Listed are 7 crystals that contain carbon and their density of states at the Fermi level and mean nearest-neighbour distance. The calculations used PW91 and were carried out in GPAW.

| crystal | DOS at the Fermi level (states/eV per atom) | mean nearest-neighbour distance (Å) |
|---|---|---|
| NbSiGeC (R3m) | 0.6 | 2.0694 |
| NbSiC2 (P6_3mc) | 0.5 | 1.9670 |
| TaSiGeC (R3m) | 0.4 | 2.0717 |
| TaSiC2 (P6_3mc) | 0.4 | 1.9713 |
| ZrSiGeC (R3m) | 0.3 | 2.1019 |
| SiGePbC (R3m) | 0.1 | 2.1322 |
| SnGeSiC (R3m) | 0.0 | 2.1120 |

The mean nearest-neighbour distance ranges from 1.9670 Å for NbSiC2 to 2.1322 Å for SiGePbC. As a rule here, the mean nearest-neighbour distance is smaller in crystals whose density of states at the Fermi level is higher. Compare NbSiGeC with NbSiC2. With 0.6 states/eV per atom against 0.5 states/eV per atom, NbSiGeC has the higher density of states at the Fermi level. Its mean nearest-neighbour distance, however, is larger, at 2.0694 Å against 1.9670 Å.